Listed below are 10 films that contain silicon with their work function and mean nearest-neighbour distance, as obtained from PBE calculations in the unnamed code.

| crystal | crystal structure | film | work function (eV) | mean nearest-neighbour distance (Å) |
|---|---|---|---|---|
| CoNi2Si6(100) | I4/mmm | 5.7 Å | 4.9 | 2.318 |
| Co2NiSi6(100) | I4/mmm | 5.7 Å | 4.9 | 2.304 |
| Ni3IrSi2Ge2(100) | I4mm | 9.3 Å | 4.8 | 2.366 |
| Pd4Pt2Si2Ge(110) | Amm2 | 5.2 Å | 4.7 | 2.386 |
| NiPtSiGe(010) | Pmc2_1 | 11.9 Å | 4.7 | 2.371 |
| TiW3Si3Ge2(110) | – | 14 Å, Ti at the surface | 4.5 | 2.598 |
| Pd2SiGe(001) | P2_1 | 10.7 Å | 4.4 | 2.453 |
| Zr3RuW2Si2C(010) | – | 12 Å, C at the surface | 3.5 | 2.408 |
| ZrWSi2(010) | Pmc2_1 | 10.0 Å | 3.5 | 2.523 |
| CaLaZr2Si4(010) | – | 8 Å, La at the surface | 3.3 | 2.647 |

Among the 3 crystals that contain zirconium, the work function averages 3.4 eV. The other crystals average 4.7 eV. The table shows a tendency for the mean nearest-neighbour distance to be smaller in crystals whose work function is larger. The tendency does not hold in every case. Compare TiW3Si3Ge2(110) and Zr3RuW2Si2C(010): the former has the larger work function (4.5 eV against 3.5 eV), but its mean nearest-neighbour distance is larger (2.598 Å against 2.408 Å).